**Calculated defect formation energy and outward shift of the neighbours of point defects in crystals that contain titanium**

The table lists the defect formation energy and outward shift of the neighbours of 11 point defects in crystals that contain titanium, calculated with r2SCAN in VASP 6.6.1.

```
crystal     crystal structure                                               defect  defect formation energy (eV)  mean outward shift of neighbours (Å)
Ti4Nb3Al9              P4/mmm           Nb vacancy (site 2 of 2), cell of 31 atoms                          1.97                                 −0.04
ZrTiNbN3                 I4mm                  Nb-on-Zr antisite, cell of 30 atoms                          1.55                                  0.00
TiSi2GeO8                Immm  O vacancy (next to 2 Si and 1 Ti), cell of 35 atoms                          6.16                                  0.29
Zr2TiPtSi4                 Pm          Zr vacancy (14-fold site), cell of 31 atoms                          3.31                                 −0.03
Zr2Ti3N5                 C2/m                  Ti-on-Zr antisite, cell of 30 atoms                          0.00                                 −0.05
ZrTi3N4                 Pm-3m                  Ti-on-Zr antisite, cell of 32 atoms                         −0.45                                 −0.05
HfTi2NbSi8                 Pm           Si vacancy (site 7 of 8), cell of 23 atoms                          1.04                                 −0.01
TiVC2                    R-3m                          V vacancy, cell of 27 atoms                          6.43                                  0.06
TiW2CN2                 P-6m2                   W-on-Ti antisite, cell of 24 atoms                          2.41                                 −0.01
Hf2TiCN2                 P3m1           Hf vacancy (next to 6 N), cell of 23 atoms                          2.98                                  0.12
HfTi3N4                  R-3m                         Hf vacancy, cell of 31 atoms                          2.17                                  0.07
```

The defect formation energy is highest for the V vacancy in TiVC2, with 6.43 eV, and lowest for the Ti-on-Zr antisite in ZrTi3N4, with −0.45 eV. The defect formation energy and the outward shift of the neighbours tend to rise together in this table. One departure from the trend concerns the Zr vacancy in Zr2TiPtSi4 and the Nb-on-Zr antisite in ZrTiNbN3. The defect formation energy is 3.31 eV for the Zr vacancy in Zr2TiPtSi4 and 1.55 eV for the Nb-on-Zr antisite in ZrTiNbN3, while the outward shift of the neighbours is −0.03 Å and 0.00 Å respectively, so the outward shift of the neighbours of the Zr vacancy in Zr2TiPtSi4 is smaller.

All defects are treated as neutral. Their energies are given for exchange of atoms with the pure elements.